## Point defects in crystals that contain lithium: gap between filled and empty levels and maximum atomic spin moment

For 11 point defects in crystals that contain lithium, the gap between filled and empty levels and maximum atomic spin moment were calculated with LDA, using SIESTA, and are collected in the table that follows. The geometries were not optimized anew: they had been relaxed beforehand with r2SCAN.

\begin{tabular}{lrrrr}
\hline
crystal & crystal structure & defect & gap between filled and empty levels (eV) & max. spin moment of an atom (μB) \\
\hline
Li2SiO3 & Cmc2\_1 & Li-on-Si antisite, cell of 36 atoms & 0.000 & 1.144 \\
Li7NbO6 & R3 & Li vacancy (site 2 of 3), cell of 27 atoms & 0.052 & 0.428 \\
LiHS & Pmc2\_1 & P-doped, cell of 24 atoms & 0.440 & 0.646 \\
LiGaS2 & Pna2\_1 & Li-on-S antisite (site 1 of 2), cell of 32 atoms & 0.087 & 0.228 \\
NaLiTa2O6 & R3 & Na vacancy, cell of 39 atoms & 0.000 & 0.079 \\
LiF & rock salt & F interstitial, cell of 33 atoms & 1.098 & 0.414 \\
LiHF2 & R-3m & O-doped, cell of 32 atoms & 0.000 & 0.806 \\
BaLiF3 & cubic perovskite & F vacancy, cell of 39 atoms & 0.233 & 0.158 \\
LiGaTe2 & I-42d & Ge-doped, cell of 40 atoms & 0.067 & 0.147 \\
Li2O & antifluorite & As-doped, cell of 48 atoms & 0.000 & 0.466 \\
LiNO3 & R-3c & F-doped, cell of 30 atoms & 0.855 & 0.408 \\
\hline
\end{tabular}

No clear tendency links the maximum atomic spin moment with the gap between filled and empty levels in this set of crystals.